Calculated static permittivity and volume per atom of crystals that contain sodium

The table below lists the static permittivity and volume per atom of 12 crystals that contain sodium, calculated with PBEsol in Quantum ESPRESSO. Values of the mean atomic mass come from the chemical formula alone and are not outputs of the calculations.

```
crystal               static relative permittivity  mean atomic mass (u)  volume per atom (Å³)
NaLi3I4 (Pm-3m)                                 18                 68.93                  27.7
NaLi2H3 (P-3m1)                                 12                  6.65                   9.8
Na3PS4 (I-43m)                                  11                 28.52                  20.8
Na2LiAlH6 (Fm-3m)                               11                  8.60                   9.7
NaSrP (half-Heusler)                            10                 47.19                  28.3
NaAgF2 (P4/mmm)                                  9                 42.21                  14.0
Na7LiS4 (P-43m)                                  8                 24.68                  22.1
Cs2NaInF6 (Fm-3m)                                8                 51.76                  17.4
CsRbNa2Be2F8 (P3)                                7                 31.03                  17.1
NaAgAu2F8 (I422)                                 6                 56.40                  14.3
NaNO3 (R-3c)                                     6                 17.00                  12.5
Na3LiBr4 (P-43m)                                 4                 49.44                  32.0
```

A trend linking the mean atomic mass to the static permittivity cannot be discerned among these values. The highest static permittivity belongs to NaLi3I4 (18), the lowest to Na3LiBr4 (4).